Listed below are 7 crystals of space group I4mm that contain carbon together with their lattice parameter c and volume per atom, as calculated with PBE in CP2K 2026.2.

| crystal | c (Å) | volume per atom (Å³) |
|---|---|---|
| NbMo2CN2 | 14.286 | 10.9 |
| HfTaNbC3 | 13.574 | 11.6 |
| TiTaNbC3 | 13.266 | 10.8 |
| Zr2NbCN2 | 13.727 | 11.9 |
| CsRbTi4P2C2 | 14.643 | 24.5 |
| TiTaVC3 | 12.972 | 10.2 |
| Ti2NbCN2 | 13.088 | 10.2 |

On the whole, the lattice parameter c is larger in crystals whose volume per atom is larger, although not in every case. A counterexample is provided by HfTaNbC3 and NbMo2CN2. With a volume per atom of 11.6 Å³, HfTaNbC3 lies above NbMo2CN2 at 10.9 Å³, but its lattice parameter c, at 13.574 Å, is smaller than the 14.286 Å found for NbMo2CN2. Not every crystal considered here need be one that can be made. Some exist only on paper, and calculations of this kind cannot settle the question.